For 10 crystals that contain mercury, the linear thermal expansion coefficient at 300 K, Poisson's ratio and Grüneisen parameter were calculated with PET-OMAD-S, using UPET, and are collected in the following table.

```
crystal     structure  linear thermal expansion at 300 K (×10⁻⁶/K)  Poisson's ratio  Grüneisen parameter at 300 K
AlInHgSe4         I-4                                            7           0.2712                          0.46
Zr3Hg           Pm-3n                                           10           0.2863                          1.65
Rb2HgO2        I4/mmm                                           29           0.3042                          1.41
Y2CdHg         P4/mmm                                           16           0.3196                          1.81
Li2HgI4         P-42m                                           44           0.3237                          1.28
Zn2HgSe2S       I-4m2                                            5           0.3325                          0.60
Cu2HgSiSe4      I-42m                                            7           0.3462                          0.77
NiCu2Hg        P4/mmm                                           16           0.3468                          2.32
Cd3HgS4            Cm                                            2           0.3793                          0.24
TlHg        CsCl type                                           42           0.4579                          2.58
```

No clear tendency is found when the Poisson's ratio is compared with the Grüneisen parameter in this set. The highest Poisson's ratio in the table is found for TlHg (0.4579), and the lowest for AlInHgSe4 (0.2712).